We calculated the effective hole mass and band gap of 6 crystals of three elements with PBE+U in GPAW 26.7.0. The table collects the results. Prior to these calculations, the structures were relaxed with PBEsol. Mean atomic masses are taken from the formulas, not from the calculations.

```
crystal  structure  hole mass (mₑ)  mean atomic mass (u)  band gap (eV)
NbAlO4       I-4m2            2.65                  30.6            1.8
Ta2ZnO6   P4_2/mnm            1.90                  58.1            2.9
VGaO4         Cmmm            1.81                  30.8            0.8
CuAuO         Cmme            0.20                  92.2            0.4
Cu4SO        P-43m            0.51                  50.4            1.6
CaTa2O6   P4_2/mnm            2.51                  55.3            2.7
```

NbAlO4 has the largest effective hole mass in the table (2.65 mₑ), and CuAuO has the smallest effective hole mass (0.20 mₑ). Crystals with a larger effective hole mass tend to have a larger band gap. Against this tendency, NbAlO4 has a larger effective hole mass than Ta2ZnO6 (2.65 mₑ and 1.90 mₑ) and still a smaller band gap (1.8 eV and 2.9 eV).